**Calculated lattice parameter a, band gap and density of crystals of space group P-4m2 that contain oxygen**

Using RPBE in SIESTA, we obtained the lattice parameter a, band gap and density of 6 crystals of space group P-4m2 that contain oxygen. The table shows them.

```json
[
  {"crystal": "HfSnO4", "a (Å)": 3.639, "band gap (eV)": 1.475, "density (g/cm³)": 8.25},
  {"crystal": "HfNbO4", "a (Å)": 3.608, "band gap (eV)": 0.000, "density (g/cm³)": 8.16},
  {"crystal": "ZrHfO4", "a (Å)": 3.636, "band gap (eV)": 4.189, "density (g/cm³)": 7.85},
  {"crystal": "HfVO4", "a (Å)": 3.502, "band gap (eV)": 0.000, "density (g/cm³)": 7.51},
  {"crystal": "TaAlO4", "a (Å)": 3.431, "band gap (eV)": 2.922, "density (g/cm³)": 7.34},
  {"crystal": "Ti3VO8", "a (Å)": 3.807, "band gap (eV)": 0.000, "density (g/cm³)": 3.79}
]
```

We find no clear link between density and band gap in these crystals.